Table of formation energy, band gap and volume per atom: crystals that contain yttrium

Calculated with AM05 in SIESTA 5.4.2, the formation energy, band gap and volume per atom of 9 crystals that contain yttrium are collected in the table below.

| crystal | structure | formation energy (eV/atom) | band gap (eV) | volume per atom (Å³) |
|---|---|---|---|---|
| YAlN2 | P3m1 | -1.41 | 1.945 | 14.112 |
| BaYO3 | Imma | -2.84 | 0.000 | 16.656 |
| YAg5 | P6/mmm | -0.10 | 0.000 | 19.851 |
| YScAl2O6 | R3 | -3.21 | 4.375 | 10.596 |
| Y3ScO6 | R3 | -3.59 | 4.608 | 13.596 |
| La2YScO6 | R3 | -3.52 | 4.404 | 14.419 |
| Y2Si2O7 | C2/m | -3.24 | 4.965 | 12.976 |
| Y2Zn17 | R-3m | -0.28 | 0.000 | 14.683 |
| YCdAu2 | Heusler | -0.69 | 0.000 | 19.947 |

Of all entries, YAg5 reaches the highest formation energy (-0.10 eV/atom) and Y3ScO6 the lowest (-3.59 eV/atom). Where the formation energy is higher, the band gap is usually smaller. The tendency fails for YAlN2 and BaYO3. Although YAlN2 has the higher formation energy, -1.41 eV/atom against -2.84 eV/atom, its band gap of 1.945 eV is larger than the 0.000 eV of BaYO3. Of the crystals listed, 5 contain oxygen. Their mean formation energy is -3.28 eV/atom, while that of the others is -0.62 eV/atom.

Calculations with AM05 usually underestimate band gaps relative to measurement.